## Survey of density and mean nearest-neighbour distance across crystals that contain oxygen

The density and mean nearest-neighbour distance tabulated here were calculated for 11 crystals that contain oxygen. The calculations used PET-MAD-S 1.6 and were run in UPET 0.3.1. Unlike the other columns, the mean atomic mass is taken from the formula rather than from the calculations.

```
crystal    structure  density (g/cm³)  mean nearest-neighbour distance (Å)  mean atomic mass (u)
MgZnO2          R-3m            5.298                               2.1124                    30
YScV2O8          I-4            4.516                               1.8161                    30
ZrO2        I4_1/amd            4.745                               2.0749                    41
TiSi2O6           C2            2.557                               1.6380                    22
BaSrRuO4        I4mm            6.445                               2.1674                    56
BaTi2PbO6     P4/mmm            7.163                               2.1439                    54
Ba2BiSbO6        R-3            7.399                               2.1839                    70
TiSnO4         I-4m2            5.059                               1.9874                    38
ZrTiPb2O6       Pmm2            7.834                               2.0339                    65
Ba2ZrTiO6       P4mm            6.074                               2.1395                    51
V2NO          P4/mmm            6.228                               2.0615                    33
```

In terms of mean nearest-neighbour distance, Ba2BiSbO6 (2.1839 Å) and TiSi2O6 (1.6380 Å) mark the two ends of the range. The mean atomic mass and the mean nearest-neighbour distance broadly rise together: entries whose mean atomic mass is higher mostly have a mean nearest-neighbour distance that is larger too. One departure from the trend involves ZrTiPb2O6 and MgZnO2. The mean atomic mass is 65 u for ZrTiPb2O6 and 30 u for MgZnO2, whereas the mean nearest-neighbour distance is 2.0339 Å and 2.1124 Å respectively, so the mean nearest-neighbour distance of ZrTiPb2O6 is smaller despite its higher mean atomic mass.